Crystals of space group Pm-3m that contain oxygen: band gap and mean nearest-neighbour distance

For 13 crystals of space group Pm-3m that contain oxygen, band gap and mean nearest-neighbour distance were calculated with WC, using SIESTA. The table gives the results.

```
crystal  band gap (eV)  mean nearest-neighbour distance (Å)
Ba3SnO             0.0                               2.9287
Sr3PbO             0.0                               2.7729
Sr3SnO             0.0                               2.7561
SnPb3O             0.0                               2.7230
Ca3PbO             0.0                               2.6028
SrPb3O4            0.0                               2.5929
Ca3SnO             0.0                               2.5889
Sr3PbO4            1.6                               2.5733
Sr3CaO4            3.2                               2.5282
SrCa3O4            3.2                               2.4407
Mg3CdO4            1.1                               2.2092
MgZn3O4            1.3                               2.1286
Mg3ZnO4            2.3                               2.1242
```

Of all entries, Ba3SnO shows the largest mean nearest-neighbour distance (2.9287 Å) and Mg3ZnO4 the smallest (2.1242 Å). The table shows a tendency: a larger band gap goes mostly with a smaller mean nearest-neighbour distance. The tendency does not always hold. For Sr3CaO4, the band gap is larger than for MgZn3O4 (3.2 eV against 1.3 eV), and still its mean nearest-neighbour distance is larger (2.5282 Å against 2.1286 Å). Ca3SnO 2.5889 Å, Sr3SnO 2.7561 Å, Ba3SnO 2.9287 Å. Down the group, the mean nearest-neighbour distance rises at each step.

Compared with measurement, WC usually gives smaller band gaps.